**Crystals of four elements: Young's modulus and band gap**

For each of 6 crystals of four elements the table gives Young's modulus and band gap from vdW-DF3-opt2 calculations run in Quantum ESPRESSO.

```
crystal	Young's modulus (GPa)	band gap (eV)
BaCaLi2As2 (P-3m1)	79.12	0.57
Al2GaAg3S6 (P31m)	78.47	1.26
BaCaLi2Sb2 (P-3m1)	68.81	0.30
Ca2AuBrO2 (R-3m)	59.84	2.87
Ti2NiPtGe2 (P-4m2)	184.98	0.33
BaCaLi2Bi2 (P-3m1)	61.91	0.18
```

A plot of band gap against Young's modulus for these crystals would show scatter rather than a trend. The series BaCaLi2As2 79.12 GPa, BaCaLi2Sb2 68.81 GPa, BaCaLi2Bi2 61.91 GPa shows the Young's modulus decreasing steadily as the changing element moves down its group. Ti2NiPtGe2 has the highest Young's modulus in the table (184.98 GPa), and Ca2AuBrO2 has the lowest Young's modulus (59.84 GPa).